Films that contain gallium: ionisation energy, electron affinity and minimum direct gap

The table lists the ionisation energy, electron affinity and minimum direct gap of 6 films that contain gallium. All values were calculated with AM05 in Quantum ESPRESSO 7.5. Before these calculations, all structures had been relaxed with PBEsol.

```
crystal,crystal structure,film,ionisation energy (eV),electron affinity (eV),minimum direct gap (eV)
GaAlSb2(11-20),R3m,8.7 Å,4.7,4.01,1.018
GaInN2(11-20),P3m1,10.1 Å,5.3,4.55,0.806
AlGaPN(11-20),P3m1,6.9 Å,5.2,3.66,1.522
AlGa4P5(11-20),R3m,7.7 Å,5.4,4.19,1.595
GaInP2(11-20),R3m,8.0 Å,5.2,3.94,1.595
Al3GaO6(100),–,"12 Å, Ga at the surface",7.1,3.43,3.765
```

Among these crystals, the minimum direct gap of Al3GaO6(100) is largest, at 3.765 eV. The minimum direct gap of GaInN2(11-20) is smallest, at 0.806 eV. The table shows a trend. Where the minimum direct gap is larger, the electron affinity is mostly smaller. Compare AlGa4P5(11-20) and AlGaPN(11-20). AlGa4P5(11-20) has the larger minimum direct gap, 1.595 eV against 1.522 eV. But its electron affinity is larger, 4.19 eV against 3.66 eV.